This table collects calculated effective electron mass and effective hole mass for 9 crystals that contain indium, obtained with PBE+D3 in CP2K. The calculations used crystal structures that had been relaxed beforehand with PBE+D3(BJ). The mean atomic mass is taken from the formula, so it is not an output of the calculations.

```
crystal           mean atomic mass (u)  electron mass (mₑ)  hole mass (mₑ)
In6Se5S (Cm)                      93.0                0.07           0.114
GaInSe2 (R3m)                     85.6                0.07           0.122
Ga5In3TeSe7 (Cm)                  85.8                0.09           0.150
In2SeS (P-6m2)                    85.2                0.09           0.152
Ga3InSe4 (P3m1)                   80.0                0.09           0.165
In2SeS (R3m)                      85.2                0.10           0.166
GaInSeS (R3m)                     73.9                0.12           0.246
Ga3InS4 (P3m1)                    56.5                0.18           0.353
Ga2In4Se3S3 (Cm)                  77.7                0.24           0.367
```

The effective electron mass and the effective hole mass tend to rise together: a larger effective electron mass usually goes with a larger effective hole mass. The 6 crystals that contain sulfur have a mean effective electron mass of 0.13 mₑ, while the others have one of 0.08 mₑ. Some of the crystals considered here exist only on paper, and the calculations do not show whether all of them can be made.